### Calculated Poisson's ratio and electronic permittivity for crystals of space group P3m1 that contain nitrogen

Below are the calculated Poisson's ratio and electronic permittivity of 14 crystals of space group P3m1 that contain nitrogen. The calculations used PBEsol as implemented in Quantum ESPRESSO 7.5. These results do not tell us whether all of the crystals can be made. Some of them exist only on paper.

```
crystal    Poisson's ratio  electronic relative permittivity
AlBN2                0.261                             4.941
GaBN2                0.266                             5.465
ScAl2N3              0.346                             5.631
ScAlN2               0.330                             5.923
Sc2AlGaN4            0.330                             6.180
YAlN2                0.360                             6.254
Sc2AlInN4            0.349                             6.436
ScGaN2               0.335                             6.585
ScInN2               0.348                             6.903
YGaN2                0.369                             6.981
InSiCN               0.259                             7.291
ScAlGaN3             0.241                             7.985
ScAlInN3             0.248                             8.193
YScGaN3              0.316                             9.776
```

Knowing the electronic permittivity of a crystal in this set says little about its Poisson's ratio. In the series ScAlN2 0.330, ScGaN2 0.335, ScInN2 0.348, only one element changes, moving down a group of the periodic table, and the Poisson's ratio rises at each step.

Among these crystals, YGaN2 has the highest Poisson's ratio, 0.369, and ScAlGaN3 has the lowest, 0.241. Averaged over the 3 crystals that contain yttrium, the Poisson's ratio is 0.348, while the remaining crystals average 0.301.